### A table of computed effective electron mass and band gap for crystals that contain phosphorus

Computed values of the effective electron mass and band gap are given for 8 crystals that contain phosphorus. We used LDA within GPAW. All structures had been relaxed with PBEsol before these calculations. The mean atomic mass is not a computed result. It follows directly from the chemical formula.

| crystal | structure | mean atomic mass (u) | electron mass (mₑ) | band gap (eV) |
|---|---|---|---|---|
| P2Se5 | Fdd2 | 65 | 0.51 | 0.37 |
| Al2In3As4P | Cm | 73 | 0.04 | 0.43 |
| Ga3As2P | Pmm2 | 65 | 0.05 | 0.73 |
| Ga3InP4 | Cm | 56 | 0.10 | 1.07 |
| Al3Ga2InP6 | Cm | 43 | 0.24 | 1.33 |
| P2S5 | Fdd2 | 32 | 0.63 | 1.38 |
| NaLiAsPN4 | I-4 | 24 | 0.54 | 3.94 |
| Ca3AsPO8 | R3m | 27 | 0.51 | 4.37 |

In most cases, the crystals with a higher mean atomic mass have a smaller band gap. Compare Al2In3As4P with P2Se5. The mean atomic mass is higher for Al2In3As4P (73 u against 65 u). The band gap is larger for Al2In3As4P (0.43 eV against 0.37 eV). The mean band gap is 2.37 eV over the 4 crystals that contain arsenic. It is 1.04 eV over the remaining crystals. At 4.37 eV, Ca3AsPO8 shows the largest band gap of the set. P2Se5 shows the smallest, with 0.37 eV.